In the table that follows, 10 crystals that contain oxygen are listed together with their Debye temperature and Young's modulus. These values were not measured but calculated, with PET-MAD-S 1.6+D3(BJ) in UPET.

```
crystal       structure  elastic Debye temperature (K)  Young's modulus (GPa)
LiWAsO6            Imma                         617.71                 241.35
TaNb2VO10            P1                         434.61                 130.49
LiMoBiO6           Imma                         488.33                 160.67
HfO2               Pa-3                         484.32                 287.64
Al3Ga3WO12           R3                         645.37                 270.03
LiWBiO6            Imma                         458.03                 171.36
Ba2TiPbO6         Fm-3m                         484.59                 229.88
TaVCdO6             P-1                         401.21                 133.16
SrV2O6            Fm-3m                         791.06                 331.56
V4AlGaBi2O16         P1                         399.80                 112.54
```

As a tendency, the Young's modulus increased along with the Debye temperature across the table. This did not hold for LiWAsO6 and HfO2. The Debye temperature of LiWAsO6 was higher (617.71 K against 484.32 K), while its Young's modulus was lower (241.35 GPa against 287.64 GPa). It should be kept in mind that some of these crystals existed only on paper, and calculations of this kind did not establish whether each could be made.